Data brief on crystals that contain calcium: minimum direct gap and density

This brief covers 10 crystals that contain calcium. The minimum direct gap and density in the table come from my PBEsol calculations in Quantum ESPRESSO 7.5.

\begin{tabular}{lrrr}
\hline
crystal & structure & minimum direct gap (eV) & density (g/cm³) \\
\hline
CaZrCu2S4 & Pc & 1.01 & 4.69 \\
Ca2HfPtO6 & C2/m & 1.57 & 7.74 \\
Ca6SeSO4 & P-3m1 & 1.69 & 3.48 \\
CaZr2PbO6 & Amm2 & 3.33 & 6.35 \\
SrCaZr2O6 & P4mm & 3.54 & 4.78 \\
CaMg2BiAs & P3m1 & 0.54 & 4.74 \\
Ca4TeSe3 & Cm & 2.51 & 3.00 \\
CaZn3O4 & P-43m & 1.47 & 4.83 \\
CaLiF3 & cubic perovskite & 6.66 & 3.43 \\
CaCdCu4Sn2S8 & P-42m & 0.19 & 4.41 \\
\hline
\end{tabular}

There is no evident trend connecting the minimum direct gap with the density in these data. The highest density in the table belongs to Ca2HfPtO6, at 7.74 g/cm³, and the lowest to Ca4TeSe3, at 3.00 g/cm³. The crystals that contain oxygen, 5 in number, average 5.44 g/cm³ in density, while the rest average 4.05 g/cm³.